# Point defects in crystals that contain nitrogen: calculated maximum atomic spin moment and gap between filled and empty levels

The table lists the maximum atomic spin moment and gap between filled and empty levels of 6 point defects in crystals that contain nitrogen, calculated with PBEsol in VASP. The geometries entering these calculations had been relaxed with r2SCAN.

```json
[
  {"crystal": "Ta2NbN3", "crystal structure": "R32", "defect": "Ta vacancy, cell of 23 atoms", "max. spin moment of an atom (μB)": 0.1, "gap between filled and empty levels (eV)": 0.00},
  {"crystal": "AlGaB4N6", "crystal structure": "Cm", "defect": "Pb-doped, cell of 72 atoms", "max. spin moment of an atom (μB)": 0.2, "gap between filled and empty levels (eV)": 0.18},
  {"crystal": "Sr6GaN5", "crystal structure": "P6_3/mcm", "defect": "C-doped, cell of 24 atoms", "max. spin moment of an atom (μB)": 0.3, "gap between filled and empty levels (eV)": 0.26},
  {"crystal": "Al2Ga3InN6", "crystal structure": "Cm", "defect": "Ga vacancy (site 3 of 3), cell of 35 atoms", "max. spin moment of an atom (μB)": 0.4, "gap between filled and empty levels (eV)": 0.00},
  {"crystal": "CsCSN", "crystal structure": "Pnma", "defect": "Ga-doped, cell of 32 atoms", "max. spin moment of an atom (μB)": 0.5, "gap between filled and empty levels (eV)": 0.36},
  {"crystal": "Ge3N4", "crystal structure": "P31c", "defect": "Ge vacancy (site 2 of 2), cell of 27 atoms", "max. spin moment of an atom (μB)": 0.6, "gap between filled and empty levels (eV)": 0.00}
]
```

Across these crystals, the maximum atomic spin moment does not follow the gap between filled and empty levels in any clear way.